## Defect formation energy and maximum gap near the Fermi level in point defects in crystals that contain oxygen

This table covers 7 point defects in crystals that contain oxygen. For each, it gives the defect formation energy and maximum gap near the Fermi level. We calculated them with PBE in ABINIT 10.8.3.

| crystal | crystal structure | defect | defect formation energy (eV) | max. gap near the Fermi level (eV) |
|---|---|---|---|---|
| Mg2SiGeO6 | R3 | Ge-on-Mg antisite (site 1 of 2), cell of 40 atoms | 5.226 | 2.576 |
| ZrHfSi2O8 | I-4 | Hf-on-Si antisite (site 2 of 2), cell of 24 atoms | -1.177 | 4.393 |
| ZrHf3O8 | Amm2 | Zr-on-Hf antisite (site 2 of 2), cell of 24 atoms | 0.176 | 4.358 |
| MgZnSn2O6 | R3 | Mg-on-Zn antisite, cell of 40 atoms | -2.823 | 1.976 |
| Zn2SiO4 | I-42d | Zn vacancy, cell of 27 atoms | 6.158 | 2.794 |
| Al3GaO6 | Cm | O vacancy (site 2 of 6), cell of 29 atoms | 6.458 | 2.363 |
| Al2O3 | C2/m | O vacancy (site 3 of 3), cell of 29 atoms | 6.580 | 3.434 |

The maximum gap near the Fermi level is largest for the Hf-on-Si antisite in ZrHfSi2O8, at 4.393 eV. It is smallest for the Mg-on-Zn antisite in MgZnSn2O6, at 1.976 eV. We find no clear link between the defect formation energy and the maximum gap near the Fermi level here. With 6.458 eV and 6.580 eV, the O vacancy in Al3GaO6 and the O vacancy in Al2O3 hardly differ in defect formation energy. In maximum gap near the Fermi level they clearly do, with 2.363 eV and 3.434 eV. The defect energies assume neutral defects. Atoms are exchanged with the pure elements.